Computed Fermi velocity and density of states near the Fermi level for a set of crystals that contain antimony

Calculations with AM05 in Elk 10.4.9 provided the Fermi velocity and density of states near the Fermi level of 6 crystals that contain antimony, which are presented in the following table. The crystal structures used in these calculations had previously been relaxed with PBEsol.

```
crystal  structure  mean Fermi velocity (×10⁵ m/s)  DOS within 0.2 eV of the Fermi level (states/eV per atom)
InSb     rock salt                          10.059                                                       0.62
AlSb     rock salt                           8.868                                                       0.56
SnSb     rock salt                          13.756                                                       0.43
AlGaSbN       P3m1                           8.105                                                       0.27
AlBSbAs       P3m1                           5.547                                                       0.24
ScSb     rock salt                           6.914                                                       0.19
```

Crystals with a higher Fermi velocity tend to have a higher density of states near the Fermi level as well, although the trend is not without exceptions. SnSb and InSb go against this tendency. SnSb has the higher Fermi velocity of the two (13.756 ×10⁵ m/s against 10.059 ×10⁵ m/s). Yet its density of states near the Fermi level is lower: 0.43 states/eV per atom against 0.62 states/eV per atom. Among the crystals in the table, InSb has the highest density of states near the Fermi level, at 0.62 states/eV per atom, and ScSb has the lowest density of states near the Fermi level, at 0.19 states/eV per atom.